# Elastic constant C11, formation energy and Young's modulus in a set of crystals that contain lithium

The table lists the elastic constant C11, formation energy and Young's modulus of 12 crystals that contain lithium, calculated with PET-MAD-S 1.6 in UPET.

| crystal | C11 (GPa) | formation energy (eV/atom) | Young's modulus (GPa) |
|---|---|---|---|
| LiInPtSn (F-43m) | 98.28 | -0.4862 | 47.8 |
| NaLi4F5 (R-3m) | 123.10 | -3.1197 | 108.0 |
| Li2LaYCu4P4 (P-3m1) | 193.73 | -0.9092 | 127.2 |
| LiTlGeF6 (F-43m) | 36.01 | -2.6689 | 17.9 |
| LiAl2AgSe4 (I-4) | 63.63 | -1.0068 | 51.4 |
| Li2AlIn (Heusler) | 45.70 | -0.2002 | 57.5 |
| Li2CdSiSe4 (I-4) | 49.17 | -0.9727 | 41.3 |
| Li4InGe (P-6m2) | 71.94 | -0.2594 | 36.6 |
| BaLi4La (F-43m) | 20.67 | 0.0914 | 13.4 |
| Li3TlTe3 (Pm-3m) | 54.94 | -0.6301 | 33.1 |
| Li2CdSiS4 (I-42m) | 69.65 | -1.1556 | 52.5 |
| Li2AlRu (F-43m) | 111.18 | -0.1509 | 100.5 |

- Crystals with a higher Young's modulus mostly have a higher elastic constant C11 as well.
- The tendency does not hold for Li2AlIn and Li4InGe. Although the Young's modulus of Li2AlIn is higher (57.5 GPa against 36.6 GPa), its elastic constant C11 is lower (45.70 GPa against 71.94 GPa).
- Among these crystals, the Young's modulus is highest for Li2LaYCu4P4 (127.2 GPa) and lowest for BaLi4La (13.4 GPa).